The band gaps in this table were calculated for 9 crystals that contain antimony with PBE0. The calculations were run in VASP. All structures used here had first been relaxed with r2SCAN. The mean atomic mass is taken from the formula of each crystal, not from the calculations.

| crystal | mean atomic mass (u) | band gap (eV) |
|---|---|---|
| Ga3SbAs2 (I-4m2) | 80.1 | 1.480 |
| Al3Ga2InSb4P2 (C2) | 73.7 | 1.640 |
| AlGa2InSb4 (P3m1) | 96.0 | 1.200 |
| InAlSb2 (R3m) | 96.3 | 1.690 |
| ScAg2SbS4 (P2/m) | 63.8 | 1.560 |
| AgSbS2 (C2/c) | 73.4 | 2.821 |
| Al3SbAs2 (I-4m2) | 58.8 | 2.540 |
| AlIn2Sb3 (C222) | 103.7 | 1.466 |
| ZnSnSb2 (I-42d) | 106.9 | 1.182 |

In general, the band gap tends to be smaller where the mean atomic mass is higher, though not in every case. For InAlSb2 (mean atomic mass 96.3 u, band gap 1.690 eV) and Ga3SbAs2 (mean atomic mass 80.1 u, band gap 1.480 eV), the tendency fails: the higher mean atomic mass belongs to InAlSb2, yet its band gap is larger. Al3Ga2InSb4P2 and AgSbS2 have nearly the same mean atomic mass, 73.7 u and 73.4 u, but clearly different band gaps, 1.640 eV and 2.821 eV.